Crystals of three elements, calculated net spin moment per atom and degree of spin polarisation near the Fermi level

The table lists the net spin moment per atom and degree of spin polarisation near the Fermi level of 9 crystals of three elements, calculated with PBE in CP2K 2026.2. The crystal structures were relaxed beforehand with PBEsol. The mean atomic mass follows directly from the formula and was not calculated.

| crystal | net moment per atom (μB) | mean atomic mass (u) | degree of spin polarisation (%) |
|---|---|---|---|
| MnPtTe2 (Imm2) | 0.889 | 126.3 | 4.3 |
| MnFeGe4 (I422) | 0.454 | 66.9 | 27.7 |
| Mn3InN (Pm-3m) | 0.751 | 58.7 | 17.5 |
| CrGaP (P-62m) | 0.292 | 50.9 | 1.2 |
| HfCr4C5 (R-3m) | 0.617 | 44.7 | 37.2 |
| TiSbO3 (P4mm) | 0.157 | 43.5 | 67.3 |
| MnMoB2 (I-4m2) | 0.441 | 43.1 | 29.7 |
| ZrCoH3 (Cmcm) | 0.142 | 30.6 | 4.7 |
| VAlO3 (R32) | 0.400 | 25.2 | 100.0 |

The net spin moment per atom tends to be larger where the mean atomic mass is higher. Counterexample: CrGaP and MnMoB2. Mean atomic mass: 50.9 u and 43.1 u. Net spin moment per atom: 0.292 μB and 0.441 μB. So CrGaP has the higher mean atomic mass and yet the smaller net spin moment per atom.

Of the crystals, 4 contain manganese. Their mean net spin moment per atom is 0.634 μB, against 0.322 μB for the others. Of all entries, MnPtTe2 has the largest net spin moment per atom and ZrCoH3 the smallest: 0.889 μB and 0.142 μB.